### Results for crystals of space group P2_1/c: volume per atom, density and minimum direct gap

Calculations with PBE+D3(BJ) in GPAW yield the volume per atom, density and minimum direct gap for 13 crystals of space group P2_1/c. These values make up the table.

| crystal | volume per atom (Å³) | density (g/cm³) | minimum direct gap (eV) |
|---|---|---|---|
| AlH3O3 | 7.274 | 2.5 | 5.64 |
| NaBH4O4 | 8.612 | 2.0 | 5.17 |
| InH3O3 | 9.570 | 4.1 | 3.11 |
| SiS2 | 22.245 | 2.3 | 3.06 |
| SbOF | 15.492 | 5.6 | 2.98 |
| As2S3 | 21.800 | 3.7 | 1.74 |
| BiTeI | 38.182 | 6.7 | 1.08 |
| ZrS2 | 19.640 | 4.4 | 0.99 |
| SbTeI | 36.207 | 5.8 | 0.85 |
| CuTe2I | 29.477 | 6.3 | 0.75 |
| CuTe2Cl | 25.995 | 5.7 | 0.73 |
| CuTe2Br | 27.491 | 6.0 | 0.70 |
| ZrSe2 | 22.375 | 6.2 | 0.61 |

The density mostly falls as the minimum direct gap rises. One exception is BiTeI. Its minimum direct gap of 1.08 eV exceeds the 0.73 eV of CuTe2Cl, but its density (6.7 g/cm³) is higher than that of CuTe2Cl (5.7 g/cm³).

The tendency also fails for CuTe2I and CuTe2Br. The minimum direct gap is larger for CuTe2I (0.75 eV) than for CuTe2Br (0.70 eV). The density, by contrast, is higher for CuTe2I (6.3 g/cm³) than for CuTe2Br (6.0 g/cm³). Down the group, the minimum direct gap follows no single direction: CuTe2Cl 0.73 eV, CuTe2Br 0.70 eV, CuTe2I 0.75 eV. For the 3 crystals that contain hydrogen, the mean minimum direct gap is 4.64 eV. It is 1.35 eV for all other crystals.